I ran EAM calculations in LAMMPS for 11 crystals that contain copper, and the table gives the density, volume per atom and shear modulus that came out of them. The mean atomic mass is given by the formula and does not depend on the calculations.

```
crystal	structure	density (g/cm³)	mean atomic mass (u)	volume per atom (Å³)	shear modulus (GPa)
NiCu8Ag6Pt	Pm	10.331	88.09	14.16	34
Ti4CoNiCu2	P4mm	6.231	54.52	14.53	36
CuAuPd	P2/c	13.798	122.31	14.72	37
Cu2AgPt	P2/m	13.083	107.51	13.65	42
Fe2Co3Cu3	P-4m2	8.585	59.89	11.59	50
Co5Cu3	P-6m2	8.808	60.66	11.44	58
Ni3CuPt2	P2/m	14.603	104.96	11.94	58
CoNiCu2	P2/m	8.823	61.18	11.51	60
CoCu	Cm	8.868	61.24	11.47	60
Fe2Ni4CuPt	P2/m	10.978	75.64	11.44	61
Co3NiCu4	P4/mmm	8.914	61.21	11.40	65
```

I find the highest shear modulus for Co3NiCu4, 65 GPa, and the lowest for NiCu8Ag6Pt, 34 GPa. A larger volume per atom usually goes with a lower shear modulus here. CuAuPd and NiCu8Ag6Pt go against this: with 14.72 Å³ against 14.16 Å³, CuAuPd has the larger volume per atom, while its shear modulus (37 GPa) is higher than that of NiCu8Ag6Pt (34 GPa).